The table covers 10 crystals that contain lutetium. Its columns give the density and electronic permittivity, as calculated with PBE in Quantum ESPRESSO.

\begin{tabular}{lrrr}
\hline
crystal & structure & density (g/cm³) & electronic relative permittivity \\
\hline
NaLuO2 & I4\_1/amd & 7.5 & 3.6 \\
LuScO3 & P3m1 & 7.5 & 4.7 \\
LuF3 & P-3m1 & 7.1 & 2.4 \\
LuF3 & ReO3 type & 5.1 & 2.0 \\
LuYO3 & P3m1 & 7.9 & 4.3 \\
Cs2LiLuCl6 & Fm-3m & 3.8 & 2.9 \\
LuBi2ClO4 & P4/mmm & 8.6 & 5.5 \\
LaLuO3 & P3m1 & 8.2 & 4.5 \\
Lu2O3 & P-3m1 & 10.6 & 4.2 \\
LuAlO3 & R3c & 8.1 & 3.9 \\
\hline
\end{tabular}

The table shows a tendency. The higher the density, the higher the electronic permittivity, in most cases. Compare Lu2O3 and LuScO3. The density is 10.6 g/cm³ for Lu2O3 and 7.5 g/cm³ for LuScO3. The electronic permittivity is 4.2 for Lu2O3 and 4.7 for LuScO3. So Lu2O3 has the higher density but the lower electronic permittivity. Of the crystals in the table, LuBi2ClO4 has the highest electronic permittivity, at 5.5. LuF3 (ReO3 type) has the lowest, at 2.0. The mean electronic permittivity is 4.4 for the 7 crystals that contain oxygen. It is 2.4 for the rest.